Listed below are formation energy and volume per atom of 16 crystals of space group Cmmm that contain oxygen. Every value was calculated with PBE using CP2K.

```
crystal     formation energy (eV/atom)  volume per atom (Å³)
SiGe3O8                          -1.74                   9.4
WSiO4                            -2.16                   9.5
Ti3GeO8                          -2.61                  10.5
TiWO4                            -2.44                  11.0
Ta2NbRuO8                        -2.33                  11.7
NaLiTa2O6                        -2.72                  11.7
MoS2O9                           -0.61                  11.8
GeSn3O8                          -1.41                  12.1
TaAsO4                           -1.98                  12.4
Nb3O8                            -2.39                  12.5
W2SO9                            -1.41                  13.3
Sr3Hf2SnO9                       -2.98                  14.1
Sr3Zr2HfO9                       -3.32                  14.5
W2SeO9                           -1.39                  14.6
W2TeO9                           -1.55                  15.4
ScTaN2O                          -2.00                  16.4
```

In this table the formation energy and the volume per atom show no clear relation. A clear contrast appears between TaAsO4 and ScTaN2O: nearly equal in formation energy (-1.98 eV/atom, -2.00 eV/atom), they differ in volume per atom (12.4 Å³, 16.4 Å³). At the top of the range, MoS2O9 reaches a formation energy of -0.61 eV/atom. At the bottom stands Sr3Zr2HfO9 with -3.32 eV/atom. In the series W2SO9 -1.41 eV/atom, W2SeO9 -1.39 eV/atom, W2TeO9 -1.55 eV/atom, one element is replaced by the next one down its group each time, and the formation energy does not change in one direction throughout.